**Maximum gap near the Fermi level and defect formation energy for gallium interstitials: calculated values**

The following table holds calculated values of the maximum gap near the Fermi level and defect formation energy for 13 gallium interstitials. The calculations were done with PBE in Quantum ESPRESSO.

| crystal | crystal structure | defect | max. gap near the Fermi level (eV) | defect formation energy (eV) |
|---|---|---|---|---|
| GaIn5P6 | P3m1 | Ga interstitial, cell of 37 atoms | 0.28 | 2.21 |
| GaP | R-3m | Ga interstitial, cell of 29 atoms | 0.61 | 2.72 |
| GaAgO2 | P6_3/mmc | Ga interstitial, cell of 33 atoms | 0.65 | 2.37 |
| GaAlP2 | R3m | Ga interstitial, cell of 29 atoms | 0.80 | 3.50 |
| ScAlGa2N4 | P-42m | Ga interstitial, cell of 33 atoms | 0.82 | 5.51 |
| AlGaIn2N4 | Pm | Ga interstitial, cell of 33 atoms | 0.83 | 4.92 |
| AlGaIn2O6 | P-6m2 | Ga interstitial, cell of 31 atoms | 0.93 | 4.42 |
| GaN | wurtzite | Ga interstitial, cell of 37 atoms | 0.95 | 9.18 |
| Ga3AlN4 | P3m1 | Ga interstitial, cell of 33 atoms | 1.02 | 9.09 |
| YGaIn2O6 | R3 | Ga interstitial, cell of 41 atoms | 1.19 | 3.63 |
| Al5GaN6 | Cm | Ga interstitial, cell of 37 atoms | 1.19 | 9.59 |
| ScGa3O6 | P-3m1 | Ga interstitial, cell of 31 atoms | 1.73 | 3.73 |
| AlGa2InO6 | R3 | Ga interstitial, cell of 41 atoms | 1.75 | 6.01 |

The maximum gap near the Fermi level ranges from 0.28 eV for the Ga interstitial in GaIn5P6 to 1.75 eV for the Ga interstitial in AlGa2InO6. A tendency can be seen for the maximum gap near the Fermi level to be larger where the defect formation energy is higher. Against this tendency, the Ga interstitial in ScAlGa2N4 has a higher defect formation energy than the Ga interstitial in YGaIn2O6 (5.51 eV against 3.63 eV) and still a smaller maximum gap near the Fermi level (0.82 eV against 1.19 eV). Neutral defects were assumed throughout, with energies referred to exchange of atoms with the pure elements.